Volume per atom, band gap and effective electron mass across crystals of 5 elements

Using VASP with r2SCAN, the volume per atom, band gap and effective electron mass were calculated for 13 crystals of 5 elements, and the results are collected below.

| crystal | volume per atom (Å³) | band gap (eV) | electron mass (mₑ) |
|---|---|---|---|
| CsSnIBrCl (P4/mmm) | 41.0 | 0.4 | 0.10 |
| ZnAg2GeSe2S2 (Fmm2) | 23.1 | 0.4 | 0.11 |
| MgCd2HgTe2S2 (Cm) | 29.6 | 0.5 | 0.13 |
| ZnCd6Hg3Te8Se2 (C2) | 33.3 | 0.5 | 0.05 |
| ZrSiGeSnO8 (Pmmm) | 10.7 | 1.9 | 0.39 |
| SiGeSn2Se4S4 (C2) | 28.0 | 2.2 | 0.37 |
| ScAlGa3InN6 (R3) | 12.3 | 2.2 | 0.21 |
| Sc3Al3GaB5N12 (P31m) | 9.5 | 2.5 | 1.30 |
| Mg3CdSi2Ge2N8 (P1) | 11.5 | 2.9 | 0.30 |
| Al2InSi3C3N3 (P31m) | 11.1 | 3.4 | 0.37 |
| LuTaSiGeO8 (I-4m2) | 11.3 | 3.9 | 1.80 |
| RbCaCO3F (P-6m2) | 15.0 | 5.0 | 0.57 |
| GaInH6N2F6 (Cm) | 9.9 | 5.6 | 0.55 |

Of all entries, the volume per atom is largest for CsSnIBrCl, at 41.0 Å³, and smallest for Sc3Al3GaB5N12, at 9.5 Å³. Crystals with a larger effective electron mass tend to have a smaller volume per atom. The tendency does not hold for RbCaCO3F compared with Al2InSi3C3N3. Although the effective electron mass of RbCaCO3F is larger, 0.57 mₑ as opposed to 0.37 mₑ, its volume per atom of 15.0 Å³ is larger than the 11.1 Å³ of Al2InSi3C3N3. The 5 crystals that contain nitrogen have a mean volume per atom of 10.9 Å³, compared with 24.0 Å³ for the rest.

These results do not indicate whether each crystal can actually be prepared. Some of the crystals exist only in calculations.